# Minimum direct gap and effective hole mass for a set of crystals that contain sulfur

For this exercise I calculated the minimum direct gap and effective hole mass of 12 crystals that contain sulfur with PBE, running CP2K 2026.2, and collected the results in the table below. Before these calculations, I relaxed the crystal structures with a different method, PBEsol. The mean atomic mass in the table is not a result of the calculations. It follows from the formula alone.

\begin{tabular}{lrrr}
\hline
crystal & minimum direct gap (eV) & hole mass (mₑ) & mean atomic mass (u) \\
\hline
LaTaS2O2 (R-3m) & 0.6 & 0.881 & 69.33 \\
Mg8SeS7 (P3m1) & 2.6 & 0.686 & 31.11 \\
RbY2CuS4 (Cmcm) & 1.0 & 0.674 & 56.88 \\
KInS2 (I-42d) & 2.0 & 0.747 & 54.51 \\
NaLiS2 (P6\_3/mmc) & 0.9 & 0.749 & 23.51 \\
Cs2Pt3Se2S2 (Fmm2) & 1.5 & 1.094 & 119.24 \\
Mg4Cd4Se3S5 (R3m) & 1.1 & 0.449 & 59.00 \\
FeTeS (Pmn2\_1) & 0.5 & 0.652 & 71.83 \\
TiZnCu2S4 (Pmn2\_1) & 0.9 & 0.901 & 46.07 \\
Au2BiS3 (P2\_1/c) & 0.8 & 0.778 & 116.52 \\
MgSc2S4 (spinel) & 1.5 & 0.550 & 34.64 \\
ZnCd2S3 (C2) & 1.4 & 0.335 & 64.40 \\
\hline
\end{tabular}

No crystal in the table has an effective hole mass above that of Cs2Pt3Se2S2 (1.094 mₑ) or below that of ZnCd2S3 (0.335 mₑ). I find no clear connection between minimum direct gap and effective hole mass among these crystals. Averaged over the 3 crystals that contain magnesium, the effective hole mass is 0.562 mₑ, against 0.757 mₑ for the rest.